# Table of density, lattice parameter a and elastic constant C12 for crystals of space group Pm-3n

UPET 0.3.1 calculations at the PET-OMat-S level provide the density, lattice parameter a and elastic constant C12 listed here for 11 crystals of space group Pm-3n.

```
crystal  density (g/cm³)   a (Å)  C12 (GPa)
NbGe3               7.49  5.1649         62
Ti3Cu               5.53  4.9918         59
Mo3Ge               9.84  4.9550        147
Nb3Bi              10.30  5.3968        109
Nb3Sb               8.84  5.3190        112
Hf3Ge              12.56  5.4383         62
Mo3Si               8.90  4.9039        122
AlMo3               8.57  4.9602        146
TiMo3               8.69  5.0429        114
In3Au               9.15  5.8144         40
PtMo3              12.80  5.0035        172
```

With 172 GPa, PtMo3 has the highest elastic constant C12 listed, while In3Au has the lowest at 40 GPa. As a rule, a larger lattice parameter a goes with a lower elastic constant C12 in this table, though not in every case. Nb3Sb and Ti3Cu go against this tendency. The lattice parameter a of Nb3Sb is larger (5.3190 Å against 4.9918 Å), but its elastic constant C12 is higher (112 GPa against 59 GPa). Averaged over the 5 crystals that contain molybdenum, the elastic constant C12 is 140 GPa. For the rest it is 74 GPa.